Computed density of states near the Fermi level, minimum optical phonon frequency and elastic constant C44 of selected crystals that contain tellurium

For 11 crystals that contain tellurium, the density of states near the Fermi level, minimum optical phonon frequency and elastic constant C44 were calculated with PBE+D3(BJ) using the unnamed plane-wave code. The results are given in the table.

| crystal | structure | DOS within 0.2 eV of the Fermi level (states/eV per atom) | min. optical phonon at Γ (cm⁻¹) | C44 (GPa) |
|---|---|---|---|---|
| PtTe2 | CdI2 type | 0.42 | 103.2 | 44.98 |
| NbTe2 | CdI2 type | 0.65 | 112.4 | 31.90 |
| Ni2TeSe | P4mm | 0.91 | 111.1 | 28.87 |
| ReTeS | P-6m2 | 0.87 | 29.4 | 26.06 |
| HfTiTe4 | P-3m1 | 0.39 | 30.9 | 24.59 |
| TaMoTe2Se2 | P-6m2 | 0.84 | 28.1 | 23.63 |
| TiGePTe2 | R3m | 0.44 | 53.4 | 19.34 |
| NbWTeS3 | P3m1 | 0.70 | 28.7 | 18.55 |
| ZrHf2Te3Se3 | P3m1 | 0.24 | 20.7 | 16.53 |
| ZrTiTe2N | R3m | 0.40 | 67.9 | 13.40 |
| NbWTe2S2 | P3m1 | 0.64 | 26.1 | 3.16 |

Crystals with a higher elastic constant C44 tend to have a higher minimum optical phonon frequency, although not without exception. One deviation concerns TaMoTe2Se2 and ZrTiTe2N: with 23.63 GPa against 13.40 GPa, TaMoTe2Se2 has the higher elastic constant C44, yet its minimum optical phonon frequency, 28.1 cm⁻¹, is lower than the 67.9 cm⁻¹ of ZrTiTe2N. Among the listed crystals, the elastic constant C44 is highest for PtTe2 (44.98 GPa) and lowest for NbWTe2S2 (3.16 GPa).

Synthesizability is not addressed by calculations of this type, and some of these crystals are hypothetical.